This table covers 9 crystals that contain magnesium. The columns give formation energy, band gap and mean nearest-neighbour distance, calculated with LDA using SIESTA 5.4.2.

| crystal | structure | formation energy (eV/atom) | band gap (eV) | mean nearest-neighbour distance (Å) |
|---|---|---|---|---|
| MgZn4CdO6 | Cmmm | -1.95 | 0.28 | 2.0753 |
| MgZn6O7 | C2/m | -1.92 | 1.59 | 2.0979 |
| MgSiN2 | P3m1 | -1.33 | 1.76 | 1.7760 |
| Ca2MgPN | P4/mmm | -1.27 | 0.00 | 2.3753 |
| MgSnN2 | P3m1 | -0.67 | 0.00 | 2.0458 |
| Mg2PbTe2Se | Imm2 | -0.66 | 1.33 | 2.7429 |
| Cs2Mg5Sn3 | I4/mmm | -0.32 | 0.00 | 3.0943 |
| Mg3P | Cu3Au type | -0.18 | 0.00 | 2.9625 |
| Li2Mg | cubic Laves | -0.02 | 0.00 | 2.8496 |

The formation energy and the mean nearest-neighbour distance tend to rise together. The tendency does not hold for MgSiN2 and MgZn4CdO6. MgSiN2 has a higher formation energy (-1.33 eV/atom vs. -1.95 eV/atom). Its mean nearest-neighbour distance is nonetheless smaller (1.7760 Å vs. 2.0753 Å). For the formation energy, MgZn4CdO6 marks the low end of the table and Li2Mg the high end.